**Computed mean nearest-neighbour distance and minimum direct gap for crystals that contain gallium**

The table below lists the mean nearest-neighbour distance and minimum direct gap of 9 crystals that contain gallium, calculated with r2SCAN in the unnamed plane-wave code. It should be kept in mind that the mean atomic mass follows from the formula and is therefore not an outcome of the calculations.

| crystal | structure | mean nearest-neighbour distance (Å) | mean atomic mass (u) | minimum direct gap (eV) |
|---|---|---|---|---|
| AlGa2Sb2As | P3m1 | 2.556 | 80.8 | 0.62 |
| Ga7BAs8 | Pm | 2.333 | 68.6 | 0.79 |
| Ga3In4AsP6 | Cm | 2.436 | 66.4 | 1.21 |
| Ga3SbN2 | Cmc2_1 | 2.098 | 59.8 | 1.53 |
| Al3Ga5As4P4 | Cm | 2.387 | 53.3 | 1.91 |
| Al3Ga2P5 | C2 | 2.367 | 37.5 | 2.42 |
| Sc2Ga2InN5 | C2/m | 2.155 | 41.4 | 2.47 |
| LaY2GaO6 | P3m1 | 2.212 | 48.2 | 2.56 |
| GaAlN2 | R-3m | 2.052 | 31.2 | 3.58 |

On the whole, the mean atomic mass is lower where the minimum direct gap is larger. Compared with Al3Ga2P5, LaY2GaO6 has the larger minimum direct gap (2.56 eV against 2.42 eV) and nevertheless the higher mean atomic mass (48.2 u against 37.5 u), contrary to the tendency.

The minimum direct gap ranges from 0.62 eV for AlGa2Sb2As to 3.58 eV for GaAlN2. Separating the 4 crystals that contain arsenic from the remainder gives mean values of the minimum direct gap of 1.13 eV and 2.51 eV, respectively.